**On the band gap and mean nearest-neighbour distance of crystals that contain oxygen**

Calculations with PBEsol in VASP 6.6.1 yield the band gap and mean nearest-neighbour distance for 8 crystals that contain oxygen. These values make up the table. The mean atomic mass is not a result of the calculations. It follows directly from the formula.

```
crystal          band gap (eV)  mean atomic mass (u)  mean nearest-neighbour distance (Å)
LiMnPO4 (P-42c)            2.0                  22.4                                 1.69
WMoO6 (Fm-3m)              0.2                  47.0                                 1.90
La4NiO8 (Cmmm)             0.6                  57.1                                 2.09
Sc2O3 (P-4m2)              1.8                  27.6                                 2.10
Cd3SnO4 (P3m1)             0.0                  65.0                                 2.18
VCuTeO (P4/nmm)            0.0                  64.5                                 2.31
PtTeO (P3m1)               0.0                 112.9                                 2.40
LaYCO (R3m)                0.0                  64.0                                 2.49
```

Where the band gap is larger, the mean atomic mass is usually lower. The tendency does not hold for La4NiO8 and WMoO6. Although the band gap is larger for La4NiO8, at 0.6 eV compared with 0.2 eV, its mean atomic mass of 57.1 u is higher than the 47.0 u of WMoO6.